### Table of basal-plane lattice thermal conductivity at 300 K, elastic constant C44 and Poisson's ratio for crystals that contain yttrium

The calculations used PET-OMAD-S as implemented in UPET. They were carried out for 6 crystals that contain yttrium. The table gives the resulting basal-plane lattice thermal conductivity at 300 K, elastic constant C44 and Poisson's ratio.

| crystal | basal-plane lattice thermal conductivity at 300 K (W/(m K)) | C44 (GPa) | Poisson's ratio |
|---|---|---|---|
| YSc3InN5 (R3m) | 10 | 109.99 | 0.227 |
| KYS2 (R-3m) | 6 | 27.23 | 0.231 |
| YSc2InN4 (R-3m) | 11 | 100.60 | 0.236 |
| CsYSe2 (R-3m) | 3 | 27.08 | 0.241 |
| YScInN3 (P3m1) | 9 | 80.12 | 0.266 |
| YAgO2 (P6_3/mmc) | 13 | 25.64 | 0.325 |

No crystal in the table exceeds the elastic constant C44 of YSc3InN5, which is 109.99 GPa. None falls below that of YAgO2, which is 25.64 GPa. In most pairs of crystals, the one with the higher elastic constant C44 has the lower Poisson's ratio. Compare YSc2InN4 with KYS2. YSc2InN4 has the higher elastic constant C44 of the two, 100.60 GPa against 27.23 GPa. Its Poisson's ratio is still higher, 0.236 against 0.231. This pair is an exception. The mean elastic constant C44 is 96.90 GPa for the 3 crystals that contain indium. For the rest it is 26.65 GPa.

Limitation: the calculations say nothing about whether the crystals can be made. Some exist only on paper.